Calculated band gap and effective electron mass of crystals that contain yttrium

We calculated the band gap and effective electron mass for 13 crystals that contain yttrium with PBEsol in VASP 6.6.1, and the results are listed below.

<table>
<tr><th>crystal</th><th>structure</th><th>band gap (eV)</th><th>electron mass (mₑ)</th></tr>
<tr><td>YScInN3</td><td>Cmmm</td><td>0.494</td><td>0.26</td></tr>
<tr><td>Y2Al2InN5</td><td>R3m</td><td>0.636</td><td>0.37</td></tr>
<tr><td>YSc2InN4</td><td>P2/m</td><td>0.693</td><td>0.27</td></tr>
<tr><td>YHfNO2</td><td>Pmma</td><td>0.862</td><td>0.43</td></tr>
<tr><td>YTlO3</td><td>R32</td><td>1.106</td><td>0.26</td></tr>
<tr><td>YAlP2</td><td>P3m1</td><td>1.248</td><td>0.55</td></tr>
<tr><td>Y2TaNbO8</td><td>P-4m2</td><td>1.916</td><td>0.47</td></tr>
<tr><td>Y2CuAgO4</td><td>P-6m2</td><td>2.313</td><td>0.77</td></tr>
<tr><td>Ba2YTaO6</td><td>P4/mmm</td><td>2.425</td><td>0.61</td></tr>
<tr><td>YBO3</td><td>cubic perovskite</td><td>2.953</td><td>0.51</td></tr>
<tr><td>YAl2GaO6</td><td>Cm</td><td>3.163</td><td>0.36</td></tr>
<tr><td>YNbO4</td><td>C2/m</td><td>3.351</td><td>1.21</td></tr>
<tr><td>Y3ScO6</td><td>R3</td><td>4.527</td><td>0.65</td></tr>
</table>

On average, the effective electron mass is 0.30 mₑ for the 3 crystals that contain indium and 0.58 mₑ for the remaining ones. There is a tendency here: a larger effective electron mass usually goes along with a larger band gap. Here is one case that does not fit: the effective electron mass is 0.55 mₑ for YAlP2 and 0.36 mₑ for YAl2GaO6, while the band gap is 1.248 eV for YAlP2 and 3.163 eV for YAl2GaO6, so YAlP2 has the smaller band gap of the two.